The table below lists the volume per atom, net spin moment per atom and formation energy of 9 crystals of space group Cmcm that contain tin, calculated with PBE in VASP 6.6.1. The formula alone determines the mean atomic mass, so that column is not a result of the calculations.

| crystal | volume per atom (Å³) | net moment per atom (μB) | mean atomic mass (u) | formation energy (eV/atom) |
|---|---|---|---|---|
| Ga3Ni5Sn2 | 14.55 | 0.00 | 74 | -0.320 |
| Ga3Fe5Sn2 | 15.15 | 0.94 | 73 | -0.034 |
| VNiSn | 15.33 | 0.00 | 76 | -0.120 |
| SrFe3Sn6 | 22.14 | 0.34 | 97 | -0.115 |
| Lu2CoSn4 | 23.03 | 0.00 | 126 | -0.426 |
| BaMn3Sn6 | 23.88 | 0.24 | 101 | -0.118 |
| Ba2MgFe4Sn4 | 24.23 | 0.85 | 91 | -0.174 |
| La5Al2Co2Sn | 26.33 | 0.00 | 99 | -0.374 |
| K9Fe2Sn2 | 44.42 | 0.44 | 54 | 0.306 |

Compare the formation energy and net spin moment per atom columns: a higher formation energy tends to go with a larger net spin moment per atom. Ba2MgFe4Sn4 and SrFe3Sn6 break the rule: SrFe3Sn6 has a higher formation energy (-0.115 eV/atom against -0.174 eV/atom) and still a smaller net spin moment per atom (0.34 μB against 0.85 μB). Averaged over the 4 crystals that contain iron, the net spin moment per atom is 0.64 μB. The remaining crystals average 0.05 μB.